## A table of electron affinity, minimum direct gap and ionisation energy for films with (110) faces

Calculations with rev-vdW-DF2 in VASP 6.6.1 supply the electron affinity, minimum direct gap and ionisation energy of 8 films with (110) faces, which the following table sets side by side. The atomic positions and cell shapes are relaxed beforehand with PBEsol.

| crystal | crystal structure | film | electron affinity (eV) | minimum direct gap (eV) | ionisation energy (eV) |
|---|---|---|---|---|---|
| KH(110) | rock salt | 15.9 Å | 1.35 | 2.8 | 3.584 |
| YAl2N3(110) | Cmc2_1 | 15.0 Å | 2.11 | 1.9 | 4.010 |
| ZnSe(110) | zinc blende | 6.0 Å | 3.93 | 1.9 | 5.798 |
| GaP(110) | – | 10 Å, P at the surface | 4.55 | 1.7 | 5.473 |
| ZnSnP2(110) | I-42d | 4.0 Å | 4.40 | 1.5 | 5.508 |
| Si(110) | diamond | 9.6 Å, H-capped | 3.82 | 1.1 | 4.886 |
| GaAs(110) | zinc blende | 16.1 Å | 4.29 | 0.7 | 5.034 |
| Pb2TeS(110) | P4/mmm | 12.6 Å | 4.10 | 0.5 | 4.622 |

No crystal here has an electron affinity above that of GaP(110), 4.55 eV, and none falls below that of KH(110), 1.35 eV. Where the ionisation energy is higher, the electron affinity tends to be larger too. The trend does not hold for ZnSe(110) and GaP(110). The ionisation energy of ZnSe(110) (5.798 eV) exceeds that of GaP(110) (5.473 eV), while the electron affinity of ZnSe(110) (3.93 eV) is smaller than the 4.55 eV of GaP(110).